Calculated values of electron mean free path at 300 K, electron–phonon coupling constant and density for 7 crystals that contain cobalt follow. Method: PBEsol. Program: unnamed code.

| crystal | structure | electron mean free path at 300 K (nm) | electron–phonon coupling λ | density (g/cm³) |
|---|---|---|---|---|
| CoW | P4/mmm | 12 | 0.3 | 15.84 |
| Co2WMo | Cmmm | 12 | 0.3 | 13.09 |
| HfCo2Si2 | I4/mmm | 10 | 0.2 | 9.02 |
| In3CoNi2 | Cmmm | 12 | 0.2 | 8.62 |
| Al4CoNi2Rh | Pmmm | 15 | 0.2 | 6.69 |
| CaCo2Ge2 | I4/mmm | 13 | 0.2 | 6.44 |
| Al3CoCu | P3m1 | 25 | 0.1 | 4.89 |

The highest density belongs to CoW (15.84 g/cm³), the lowest density to Al3CoCu (4.89 g/cm³). As a rule, the electron–phonon coupling constant is larger where the density is higher.